### Sheets that contain oxygen: effective electron mass, minimum direct gap and mean nearest-neighbour distance

Listed below are 12 sheets that contain oxygen together with their effective electron mass, minimum direct gap and mean nearest-neighbour distance, as obtained from calculations with r2SCAN+D3(BJ) in VASP 6.6.1.

```
crystal           form  electron mass (mₑ)  minimum direct gap (eV)  mean nearest-neighbour distance (Å)
AgBiCl2O  single layer                0.47                    1.475                               2.4211
ZnSn5O6       2 layers                0.63                    1.876                               2.1245
Sb2S2O        2 layers                0.93                    1.930                               2.2796
Ge2CO2        5 layers                0.30                    2.024                               1.8299
PtO2          3 layers                0.96                    2.321                               2.0342
PbO           3 layers                0.34                    2.930                               2.2297
BiClO         2 layers                0.29                    3.680                               2.5611
CdMoTeO6  single layer                1.06                    3.703                               1.8627
ZrMo2O8       2 layers                0.64                    3.734                               1.7828
SnO2      single layer                0.35                    4.003                               2.0947
Ge3Sb2O9  single layer                5.47                    4.715                               1.7740
SbPO4     single layer                2.20                    5.148                               1.6078
```

The minimum direct gap ranges from 1.475 eV for AgBiCl2O to 5.148 eV for SbPO4. The data suggest an inverse link between minimum direct gap and mean nearest-neighbour distance, in the sense that a smaller mean nearest-neighbour distance is mostly found together with a larger minimum direct gap. A counterexample is provided by BiClO and ZnSn5O6. The former has the larger minimum direct gap, 3.680 eV as opposed to 1.876 eV, but the larger mean nearest-neighbour distance, 2.5611 Å as opposed to 2.1245 Å.